Maximum zone-centre phonon frequency without LO shift, density and minimum optical phonon frequency of crystals that contain tungsten: calculated values

Calculations with WC in SIESTA 5.4.2 gave the maximum zone-centre phonon frequency without LO shift, density and minimum optical phonon frequency shown below for 9 crystals that contain tungsten.

```
crystal  structure  max. phonon at Γ, no LO shift (cm⁻¹)  density (g/cm³)  min. optical phonon at Γ (cm⁻¹)
WO3         P6/mmm                                   983            6.369                          -253.53
WO3      ReO3 type                                   596            6.944                          -244.59
HfWO5         Pmma                                   962            8.387                          -160.21
WO3         P4/nmm                                  1042            6.884                          -151.68
WSnO5           Pm                                   868            6.702                           -93.34
ZrWTe8        P422                                   202            7.275                            56.22
NbWSi        P-62m                                   482           11.014                           115.09
NiW         P4/mmm                                   215           15.485                           163.77
WSi2        I4/mmm                                   448            9.852                           258.10
```

As a rule, the minimum optical phonon frequency is higher for the crystals whose density is higher. WO3 (ReO3 type) departs from the tendency relative to WSnO5: a higher density (6.944 g/cm³ against 6.702 g/cm³) with a lower minimum optical phonon frequency (-244.59 cm⁻¹ against -93.34 cm⁻¹). The density is highest for NiW, at 15.485 g/cm³, and lowest for WO3 (P6/mmm), at 6.369 g/cm³. Negative entries in the phonon frequency table represent imaginary frequencies. Where these occur, the structure is dynamically unstable as given.